Crystals of space group Cmmm that contain palladium: calculated formation energy and density of states near the Fermi level

The formation energy and density of states near the Fermi level given below for 7 crystals of space group Cmmm that contain palladium were obtained from PBE calculations performed with SIESTA 5.4.2. We note that the mean atomic mass follows from the composition and was not computed.

\begin{tabular}{lrrr}
\hline
crystal & formation energy (eV/atom) & DOS within 0.2 eV of the Fermi level (states/eV per atom) & mean atomic mass (u) \\
\hline
Co2NiPd & 0.083 & 1.2 & 70.74 \\
AgPd3 & -0.016 & 1.1 & 106.78 \\
MgPdF4 & -2.398 & 0.8 & 34.45 \\
Fe4Co3Pd & -0.029 & 0.9 & 63.32 \\
Fe2CoPd & 0.029 & 0.9 & 69.26 \\
Fe3Co2Pd & 0.004 & 0.9 & 65.30 \\
LaGa2Pd & -0.749 & 0.6 & 96.19 \\
\hline
\end{tabular}

On the whole, the formation energy tends to be higher where the density of states near the Fermi level is higher. AgPd3 and Fe2CoPd depart from this trend: AgPd3 has the higher density of states near the Fermi level (1.1 states/eV per atom against 0.9 states/eV per atom), yet its formation energy is lower (-0.016 eV/atom against 0.029 eV/atom).